## Volume per atom, transverse speed of sound and longitudinal speed of sound, calculated for crystals of three elements

Using WC in SIESTA, the volume per atom, transverse speed of sound and longitudinal speed of sound were calculated for 7 crystals of three elements, and the results are tabulated below.

| crystal | structure | volume per atom (Å³) | transverse speed of sound (km/s) | longitudinal speed of sound (km/s) |
|---|---|---|---|---|
| Sn3TeSe2 | Immm | 28.7 | 2.1 | 3.76 |
| ZnCd3S4 | P-43m | 23.5 | 2.1 | 4.51 |
| KNa2Cl3 | Immm | 25.3 | 2.4 | 4.23 |
| KNa3O2 | Pn-3m | 16.4 | 2.6 | 5.21 |
| MgSiAs2 | I-42d | 23.8 | 2.7 | 5.24 |
| Li2NbF6 | P-31m | 10.9 | 3.0 | 5.28 |
| FeRuSe4 | P2/m | 17.5 | 3.5 | 5.93 |

The longitudinal speed of sound and the volume per atom broadly run in opposite directions: crystals with a higher longitudinal speed of sound generally have a smaller volume per atom. MgSiAs2 and ZnCd3S4 run against this: MgSiAs2 has the higher longitudinal speed of sound (5.24 km/s against 4.51 km/s), yet its volume per atom is larger, 23.8 Å³ against 23.5 Å³.